Films with (010) faces: ionisation energy, band gap and electron affinity

The table lists the ionisation energy, band gap and electron affinity of 6 films with (010) faces, calculated with HLE16 in VASP 6.6.1. These calculations use structures previously relaxed with HSE06.

\begin{tabular}{lrrrrr}
\hline
crystal & crystal structure & film & ionisation energy (eV) & band gap (eV) & electron affinity (eV) \\
\hline
SrCa4O5(010) & C2/m & 5.1 Å & 3.909 & 2.33 & 1.58 \\
SrZnO2(010) & Pnma & 8.3 Å & 5.147 & 2.74 & 2.41 \\
AlGa2As2P(010) & Imm2 & 11.9 Å & 6.511 & 1.97 & 4.54 \\
HfO2(010) & Pnma & 9.9 Å & 9.107 & 3.95 & 5.15 \\
Al3Ga3Sb2As3P(010) & Cm & 6.1 Å & 6.413 & 1.19 & 5.22 \\
NiWO4(010) & P2/c & 16.9 Å & 9.639 & 0.52 & 9.12 \\
\hline
\end{tabular}

NiWO4(010) has the highest ionisation energy, 9.639 eV, and SrCa4O5(010) the lowest, 3.909 eV. As a rule, where the electron affinity is larger, the ionisation energy is higher too. Exceptions exist. For Al3Ga3Sb2As3P(010), the electron affinity is 5.22 eV and the ionisation energy 6.413 eV, for AlGa2As2P(010) they are 4.54 eV and 6.511 eV, so the electron affinity of Al3Ga3Sb2As3P(010) is larger while its ionisation energy is lower. The electron affinity hardly differs between HfO2(010) (5.15 eV) and Al3Ga3Sb2As3P(010) (5.22 eV), while the ionisation energy does (9.107 eV against 6.413 eV).